Crystals of space group P4/mmm: elastic constant C12, density and maximum zone-centre phonon frequency without LO shift

We calculated the elastic constant C12, density and maximum zone-centre phonon frequency without LO shift of 8 crystals of space group P4/mmm. The method was EAM, and the program was LAMMPS 22 Jul 2025.

```
crystal   C12 (GPa)  density (g/cm³)  max. phonon at Γ, no LO shift (cm⁻¹)
FeAgPd6       165.9           11.405                                219.75
Fe7Pd6Pt      109.3           10.939                                242.39
Fe2PdPt       171.9           13.209                                247.50
FeNiPd2       141.7           10.247                                248.63
FeNi2Pd       132.2            9.473                                269.06
Al9CuAg2       86.0            4.427                                282.73
Ni6PdPt       166.6           11.584                                285.37
Fe6CoPt        96.6           10.636                                324.52
```

The elastic constant C12 is highest for Fe2PdPt (171.9 GPa) and lowest for Al9CuAg2 (86.0 GPa). Crystals with a higher density mostly have a higher elastic constant C12 as well. There are exceptions. Compare Fe7Pd6Pt and FeNiPd2: density 10.939 g/cm³ and 10.247 g/cm³, elastic constant C12 109.3 GPa and 141.7 GPa. Here the crystal with the higher density has the lower elastic constant C12, against the trend.